The table below collects the ionisation energy, band gap and electron affinity of 8 sheets that contain tin, all of which were calculated with PBEsol in Quantum ESPRESSO.

| crystal | ionisation energy (eV) | band gap (eV) | electron affinity (eV) |
|---|---|---|---|
| ZrSnN2Cl2 | 7.03 | 1.35 | 5.682 |
| ZrHfSn2N4Cl4 | 7.04 | 1.42 | 5.623 |
| HfSn2Se6 | 5.82 | 0.25 | 5.576 |
| GeSnS4 | 6.48 | 0.95 | 5.529 |
| Hf2SnS6 | 6.53 | 1.03 | 5.501 |
| Pt2SnTe2Se2S2 | 5.56 | 1.27 | 4.286 |
| SnPb3I8 | 5.96 | 2.08 | 3.871 |
| SnPHS3 | 5.77 | 2.07 | 3.703 |

The ionisation energy and the electron affinity broadly move together in this set, so that crystals with a higher ionisation energy mostly show a larger electron affinity as well. Hf2SnS6 runs against this tendency: its ionisation energy of 6.53 eV is higher than that of HfSn2Se6 (5.82 eV), yet its electron affinity, 5.501 eV, is smaller than the 5.576 eV found for HfSn2Se6. Of all the crystals listed, ZrSnN2Cl2 shows the largest electron affinity (5.682 eV), while the smallest electron affinity belongs to SnPHS3 (3.703 eV).